### Comparing formation energy and mean nearest-neighbour distance among crystals that contain gallium

For 6 crystals that contain gallium, we collect here the formation energy and mean nearest-neighbour distance as calculated with PBEsol using SIESTA 5.4.2. Note on the columns: the mean atomic mass is derived from the formula, not from the calculations.

| crystal | mean atomic mass (u) | formation energy (eV/atom) | mean nearest-neighbour distance (Å) |
|---|---|---|---|
| MnGa2FeF10 (C2/m) | 31.4 | −2.511 | 1.90 |
| GaInO3 (P6_3/mmc) | 46.5 | −1.819 | 2.00 |
| BeGaPt2 (Heusler) | 117.2 | −0.576 | 2.58 |
| Al2Ga2Bi3As (Fmm2) | 111.9 | −0.019 | 2.60 |
| Al7Ga (Fm-3m) | 32.3 | 0.003 | 2.84 |
| GaAg6Bi (Pmm2) | 115.7 | 0.095 | 2.87 |

The mean nearest-neighbour distance spans from 1.90 Å for MnGa2FeF10 up to 2.87 Å for GaAg6Bi. The two orderings coincide completely: ranked by formation energy or by mean nearest-neighbour distance, the crystals appear in the same sequence.